**Surface energy and mean nearest-neighbour distance results for films with (010) faces that contain molybdenum**

The following surface energy and mean nearest-neighbour distance values were obtained from UPET 0.3.1 calculations with PET-OMAD-S. The set comprised 17 films with (010) faces that contain molybdenum.

```
crystal         crystal structure    film  surface energy (J/m²)  mean nearest-neighbour distance (Å)
TiMoSi2(010)               P2_1/m   9.9 Å                  2.216                                 2.45
TiNbMo2(010)                 Imm2   6.6 Å                  2.541                                 2.62
TaV2MoC4(010)                C2/m   7.5 Å                  3.026                                 2.03
NbMo(010)                    Cmmm   9.1 Å                  2.548                                 2.69
TiTaMo2(010)                 Imm2   8.9 Å                  2.629                                 2.62
W2MoSi5Ge(010)                 Cm   6.8 Å                  2.146                                 2.55
WMoSi4(010)                  Cmmm   7.8 Å                  2.456                                 2.54
Ti3MoN2(010)                 Imm2   6.2 Å                  1.986                                 1.99
WMoSi2Ge2(010)               Cmmm  12.1 Å                  1.889                                 2.58
WMoSi3Ge(010)                Amm2   6.8 Å                  2.085                                 2.56
Mo2Si3Ge(010)                Amm2   9.1 Å                  1.994                                 2.55
TiMo2S4(010)                 C2/m   6.3 Å                  1.101                                 2.34
W3Mo2(010)                   Fmmm   8.9 Å                  3.277                                 2.65
WMoO4(010)                   Cmmm  10.5 Å                  1.536                                 1.94
NbMo5(010)                   Cmmm  13.3 Å                  3.038                                 2.68
MoP2(010)                  Cmc2_1   5.6 Å                  1.390                                 2.27
WMo(010)                     Cmme   6.7 Å                  3.303                                 2.66
```

The mean nearest-neighbour distance ranged from 1.94 Å for WMoO4(010) to 2.69 Å for NbMo(010). As a rule, where the mean nearest-neighbour distance was larger, the surface energy was higher too. WMoSi2Ge2(010) and TaV2MoC4(010) went against this trend. WMoSi2Ge2(010) had the larger mean nearest-neighbour distance of the two (2.58 Å against 2.03 Å), yet its surface energy was lower: 1.889 J/m² against 3.026 J/m².